Computed mean nearest-neighbour distance, density and density of states near the Fermi level of crystals of space group R-3m that contain gold

We calculated the mean nearest-neighbour distance, density and density of states near the Fermi level of 16 crystals of space group R-3m that contain gold with r2SCAN in the unnamed code, and the table collects the results.

```
crystal     mean nearest-neighbour distance (Å)  density (g/cm³)  DOS within 0.2 eV of the Fermi level (states/eV per atom)
NiAuO2                                    1.984             10.5                                                      0.450
Al2Ga2CoAu                                2.411              7.5                                                      0.486
Al2In2CoAu                                2.529              7.7                                                      0.490
Ni3Au3Sn2                                 2.595             12.9                                                      0.435
Co3Au3Sn2                                 2.623             12.4                                                      0.529
ZrZn2AuPd4                                2.693             11.1                                                      0.515
AlAu                                      2.698             11.1                                                      0.323
Li2Mg4CoAu                                2.709              4.6                                                      0.507
NaAu4Sb2                                  2.825             11.0                                                      0.250
Au3Pt2                                    2.840             19.7                                                      0.429
InAuSn                                    2.846              9.8                                                      0.339
Ag3Au3Sn2                                 2.862             12.5                                                      0.238
AlAuTe2                                   2.870              8.2                                                      0.390
Ag2Au                                     2.884             13.2                                                      0.259
Ag3Au2                                    2.888             13.7                                                      0.255
AgAuPdBi                                  2.909             13.3                                                      0.300
```

Of all entries, Co3Au3Sn2 has the highest density of states near the Fermi level (0.529 states/eV per atom) and Ag3Au3Sn2 has the lowest (0.238 states/eV per atom). A larger mean nearest-neighbour distance tends to go with a lower density of states near the Fermi level in this table. Co3Au3Sn2 and NiAuO2 go against this tendency: Co3Au3Sn2 has the larger mean nearest-neighbour distance (2.623 Å against 1.984 Å), yet its density of states near the Fermi level, 0.529 states/eV per atom, is higher than that of NiAuO2, 0.450 states/eV per atom. Although the mean nearest-neighbour distance of Au3Pt2 (2.840 Å) is close to that of Ag3Au3Sn2 (2.862 Å), their densities of states near the Fermi level differ clearly: 0.429 states/eV per atom against 0.238 states/eV per atom.